Below are the formation energy, mean nearest-neighbour distance and density for 10 crystals of two elements, calculated with PBE+D3(BJ) as implemented in GPAW 26.7.0. The mean atomic mass does not depend on the calculations at all, as it is fixed by the formula.

| crystal | mean atomic mass (u) | formation energy (eV/atom) | mean nearest-neighbour distance (Å) | density (g/cm³) |
|---|---|---|---|---|
| TaTe2 (Pa-3) | 145.4 | 0.060 | 2.788 | 9.28 |
| TeSe5 (C2) | 87.1 | 0.002 | 2.490 | 5.69 |
| Se5S4 (P1) | 58.1 | -0.009 | 2.264 | 4.09 |
| CdTe (P3m1) | 120.0 | -0.037 | 2.755 | 5.11 |
| CuCl (CsCl type) | 49.5 | -0.037 | 2.725 | 5.28 |
| SeS3 (P3_121) | 43.8 | -0.041 | 2.129 | 3.08 |
| InS (NiAs type) | 73.4 | -0.494 | 2.813 | 5.53 |
| PbI2 (CdI2 type) | 153.7 | -0.946 | 3.238 | 6.11 |
| VCl3 (R-3) | 39.3 | -1.346 | 2.370 | 2.99 |
| ZrS2 (P2_1/c) | 51.8 | -1.686 | 2.535 | 4.38 |

- PbI2 has the largest mean nearest-neighbour distance in the table at 3.238 Å, while SeS3 has the smallest at 2.129 Å.
- As a rough rule in this table, the mean nearest-neighbour distance is larger for crystals whose density is higher, although not every pair follows it.
- This does not hold for TeSe5 and CdTe: the density of TeSe5 is higher (5.69 g/cm³ compared with 5.11 g/cm³), but its mean nearest-neighbour distance is smaller, 2.490 Å against 2.755 Å.